For 12 crystals of four elements, the table gives the formation energy and volume per atom. These values come from calculations with SevenNet-l3i5+D3(BJ), carried out in SevenNet 0.13.0.

```
crystal,structure,formation energy (eV/atom),volume per atom (Å³)
GaIn5Sb5As,Cm,-0.06,32.8
LaBiSe2O,P4/nmm,-1.78,24.5
Ba2ZrSnO6,P4/mmm,-2.83,14.8
BaSrHf2O6,P4/mmm,-3.47,14.3
Ba2ZrTiO6,Pmm2,-3.24,14.2
Ba2SrSn3O9,P4/mmm,-2.31,14.2
K3Ta3B2O12,P-62m,-2.69,13.3
Sr2ScTaO6,C2/c,-3.30,13.2
TaNbP2O10,P4mm,-2.51,12.2
AlInCu2O4,P2/m,-1.56,11.9
SiGeSn2O8,P2/m,-1.90,10.5
Mg2TiGeO6,R3,-2.60,10.1
```

Knowing the formation energy of a crystal in this table tells us little about its volume per atom. Of all the crystals listed, GaIn5Sb5As has the largest volume per atom (32.8 Å³) and Mg2TiGeO6 the smallest (10.1 Å³).